Surface energy and density of states near the Fermi level across films that contain nickel

The table lists the surface energy and density of states near the Fermi level of 6 films that contain nickel, calculated with PBEsol in the unnamed plane-wave code.

\begin{tabular}{lrrrr}
\hline
crystal & crystal structure & film & surface energy (J/m²) & DOS within 0.2 eV of the Fermi level (states/eV per atom) \\
\hline
MgNi2P(100) & Pnma & 9.6 Å & 1.6 & 0.41 \\
YNi2B2C(100) & I4/mmm & 7.0 Å & 2.5 & 0.49 \\
TlNi2S2(101) & I4/mmm & 3.6 Å & 0.5 & 0.61 \\
NiPtSiGe(100) & Pmn2\_1 & 3.5 Å & 1.4 & 0.66 \\
NbAl2Ni(100) & I-4m2 & 5.7 Å & 2.1 & 0.73 \\
Zr2Ni(101) & I4/mcm & 4.0 Å & 1.9 & 1.21 \\
\hline
\end{tabular}

In this set, the density of states near the Fermi level is highest for Zr2Ni(101) (1.21 states/eV per atom) and lowest for MgNi2P(100) (0.41 states/eV per atom). Within this set, surface energy and density of states near the Fermi level appear unrelated.